For 10 crystals of three elements we tabulate the mean nearest-neighbour distance and density of states near the Fermi level. These are computed results, obtained with AM05 using SIESTA. The mean atomic mass is simply read off from the formula of each crystal, not obtained from the calculations.

```
crystal,structure,mean nearest-neighbour distance (Å),DOS within 0.2 eV of the Fermi level (states/eV per atom),mean atomic mass (u)
Ti2RuMo,Heusler,2.672,0.944,73.2
TiMoN2,P6_3/mmc,2.134,0.578,43.0
Al2Cu2Pt,R3m,2.571,0.404,75.2
Cu3Ag3Bi2,Pmm2,2.709,0.370,116.5
Al2CuRh,Heusler,2.576,0.351,55.1
MnCrP8,C2,2.220,0.322,35.5
SrAg2Ge2,I4/mmm,2.724,0.299,89.7
InCuAg2,I-4m2,2.835,0.274,98.5
CuAg2Sn,I-4m2,2.847,0.243,99.5
Ag2Au3Sn,C2/m,2.837,0.230,154.2
```

The highest density of states near the Fermi level in the table belongs to Ti2RuMo, at 0.944 states/eV per atom, and the lowest to Ag2Au3Sn, at 0.230 states/eV per atom. The density of states near the Fermi level and the mean nearest-neighbour distance tend to move in opposite directions: a higher density of states near the Fermi level mostly goes with a smaller mean nearest-neighbour distance. One case running against this is Ti2RuMo, whose density of states near the Fermi level (0.944 states/eV per atom) exceeds that of MnCrP8 (0.322 states/eV per atom) while its mean nearest-neighbour distance (2.672 Å) is larger than that of MnCrP8 (2.220 Å).